The following table summarises the ionisation energy, electron affinity and minimum direct gap of 13 sheets that contain molybdenum, each calculated with HSE06@PBE as implemented in GPAW. The crystal structures used here had been relaxed beforehand with rev-vdW-DF2.

```
crystal,form,ionisation energy (eV),electron affinity (eV),minimum direct gap (eV)
MoO3,single layer,9.6,6.3,4.148
WMoBr4O4,2 layers,7.6,5.4,2.263
MoBr2O2,single layer,7.6,5.3,2.440
MoSnO5,single layer,9.5,5.2,4.741
CdMoTeO6,single layer,8.9,4.3,4.767
MoS2,4 layers,5.5,4.0,2.334
MoSiH4N2,2 layers,6.9,4.0,3.212
WMoTe4,3 layers,4.8,3.5,1.405
MoTe2,"turned 180°, Te over a hollow",5.0,3.5,1.621
WMoTe2Se2,2 layers,5.0,3.5,1.544
MoSe2,single layer,5.5,3.4,2.126
WMoSe4,single layer,5.3,3.3,2.009
WMoTe3Se,2 layers,4.7,3.3,1.617
```

At the two ends of the range in ionisation energy are MoO3, with 9.6 eV, and WMoTe3Se, with 4.7 eV. In most cases, a higher ionisation energy goes together with a larger minimum direct gap. MoO3 is an exception to this trend: its ionisation energy is higher than that of CdMoTeO6 (9.6 eV against 8.9 eV), yet its minimum direct gap is smaller (4.148 eV against 4.767 eV). For the 5 crystals that contain oxygen, the mean ionisation energy comes to 8.6 eV. The other crystals give a mean of 5.3 eV.